Calculated formation energy, effective hole mass and band gap for crystals that contain selenium

Here we look at 14 crystals that contain selenium. Their formation energy, effective hole mass and band gap were calculated with MS2, using VASP 6.6.1, and are given in the table.

```
crystal              formation energy (eV/atom)  hole mass (mₑ)  band gap (eV)
Cd4Te2SeS (P3m1)                        -0.4624           0.219            0.5
MgHgSe2 (P6_3mc)                        -0.7577           0.171            0.5
MgHgTeSe (Pmm2)                         -0.6408           0.211            0.7
Cd5Te2Se2S (Imm2)                       -0.4924           0.216            0.8
Mg4HfTiSe8 (P222_1)                     -1.2704           0.579            1.0
ZnCdSe2 (P-4m2)                         -0.6029           0.237            1.1
MgPbSe2 (P6_3mc)                        -0.7754           0.560            1.4
Mg2CdHgSeS3 (Amm2)                      -0.9269           0.464            1.5
Bi4Se4I3Br (Pm)                         -0.4957           1.530            1.7
BiSeI (Pnma)                            -0.4688           0.899            1.8
BiSeBr (Pnma)                           -0.5861           1.272            1.8
MgMnTeSe (Pmm2)                         -0.7886           0.840            1.9
Mg3CdSeS3 (Amm2)                        -1.2833           0.537            2.4
K3NaSe2O6 (P-3)                         -1.5733           2.321            4.7
```

When we compare the effective hole mass with the band gap, we see that a larger effective hole mass usually comes with a larger band gap. One case that goes against this is Bi4Se4I3Br compared with Mg3CdSeS3. With an effective hole mass of 1.530 mₑ against 0.537 mₑ, Bi4Se4I3Br has the larger effective hole mass, but its band gap of 1.7 eV is smaller than the 2.4 eV of Mg3CdSeS3.